## Computed formation energy, band gap and longitudinal speed of sound of crystals that contain lead

The values in the table were obtained from r2SCAN+rVV10 calculations in the unnamed code and cover the formation energy, band gap and longitudinal speed of sound of 14 crystals that contain lead.

```
crystal     structure  formation energy (eV/atom)  band gap (eV)  longitudinal speed of sound (km/s)
Pb3BPO3      P6_3/mmc                      -1.237          0.000                                3.35
SnPb3Te4        Pm-3m                      -0.435          0.207                                3.27
RbPb2AsBr2      P-6m2                      -1.039          0.425                                2.85
Pb3TeSeS         P3m1                      -0.621          0.720                                3.38
MgPbO3            R3c                      -1.855          1.358                                5.52
Ba2TiPbO6        P4mm                      -2.735          1.523                                5.76
Ca2PbO4          Pbam                      -2.429          1.944                                5.76
Ba2TiPbO6       Fm-3m                      -2.742          2.047                                6.13
ZrTiSnPbO6        R3m                      -2.635          2.289                                5.36
Ca4SnPbO8        P2/m                      -2.612          2.513                                6.28
TiSnPb2O6        P4mm                      -2.130          2.786                                5.08
ZrGePb2O6        Amm2                      -2.189          3.027                                4.61
TaAlPb2O6       Fm-3m                      -2.496          3.165                                5.81
WPbO4          I4_1/a                      -2.112          3.545                                3.72
```

A higher formation energy tended to go with a lower longitudinal speed of sound in this set. Against this tendency, MgPbO3 had a higher formation energy than ZrGePb2O6 (-1.855 eV/atom against -2.189 eV/atom) but a longitudinal speed of sound that was higher (5.52 km/s against 4.61 km/s). The highest longitudinal speed of sound in the table was found for Ca4SnPbO8 (6.28 km/s), the lowest longitudinal speed of sound for RbPb2AsBr2 (2.85 km/s). Among the crystals in the table, 11 contain oxygen. Their mean longitudinal speed of sound came to 5.22 km/s, while the remaining crystals averaged 3.17 km/s.